The following table gives 14 crystals of space group Cm together with their formation energy, effective hole mass and minimum direct gap, as obtained from r2SCAN calculations run in GPAW 26.7.0. The mean atomic mass was not obtained from the calculations but simply worked out from each formula.

| crystal | formation energy (eV/atom) | hole mass (mₑ) | mean atomic mass (u) | minimum direct gap (eV) |
|---|---|---|---|---|
| Al8In2Sb5P5 | -0.407 | 0.330 | 60.46 | 0.770 |
| Al2In3As5 | -0.483 | 0.149 | 77.30 | 0.933 |
| Cd7Te5SeS | -0.611 | 0.220 | 109.71 | 0.921 |
| Cd2TeSe | -0.644 | 0.255 | 107.85 | 0.943 |
| NaGaHg2Se3S | -0.650 | 0.310 | 95.36 | 0.815 |
| Al4AsP3 | -0.721 | 0.340 | 34.47 | 2.068 |
| ZnCd5SeS5 | -0.825 | 0.415 | 72.23 | 1.502 |
| ZnCd3S4 | -0.855 | 0.426 | 66.36 | 1.724 |
| Zn6Se5S | -0.874 | 0.299 | 68.27 | 1.925 |
| MgZnCd2S4 | -1.059 | 0.478 | 55.34 | 2.142 |
| Sc3Al2InN6 | -1.436 | 0.448 | 32.31 | 2.688 |
| Y2Sc3Al3N8 | -1.637 | 1.020 | 31.61 | 1.622 |
| Mg4IBr7 | -1.729 | 1.154 | 65.29 | 3.715 |
| ZrSi2Ge4SnO16 | -2.217 | 1.499 | 33.86 | 2.824 |

The minimum direct gap runs against the formation energy here. In most pairs of crystals, the one with the higher formation energy has the smaller minimum direct gap. Look at Al4AsP3 and Y2Sc3Al3N8 to see that the rule is not strict: Al4AsP3 has a higher formation energy (-0.721 eV/atom against -1.637 eV/atom), but a larger minimum direct gap (2.068 eV against 1.622 eV). The minimum direct gap is largest for Mg4IBr7 (3.715 eV) and smallest for Al8In2Sb5P5 (0.770 eV).